The table lists the formation energy, minimum optical phonon frequency, maximum zone-centre phonon frequency without LO shift and minimum direct gap of 6 crystals of space group I4/mcm, calculated with PBEsol in CP2K 2026.2.

```
crystal,formation energy (eV/atom),min. optical phonon at Γ (cm⁻¹),"max. phonon at Γ, no LO shift (cm⁻¹)",minimum direct gap (eV)
KPb2Br5,-1.3224,32,141.21,2.92
SrPbO3,-1.7235,-126,601.29,0.33
BaZrO3,-3.3837,27,790.90,3.04
AlInO3,-2.1450,-270,863.01,0.72
KHBr2,-1.2365,37,1104.67,4.39
KHCl2,-1.3993,59,1114.11,5.43
```

The formation energy ranges from −3.3837 eV/atom for BaZrO3 to −1.2365 eV/atom for KHBr2. Crystals with a higher minimum optical phonon frequency mostly have a higher formation energy as well. The tendency fails for BaZrO3 and SrPbO3. Although BaZrO3 has the higher minimum optical phonon frequency, 27 cm⁻¹ against −126 cm⁻¹, its formation energy of −3.3837 eV/atom is lower than the −1.7235 eV/atom of SrPbO3. The phonon frequencies below follow the usual convention of giving imaginary values as negative numbers. Any such value means the structure is not stable in its present form.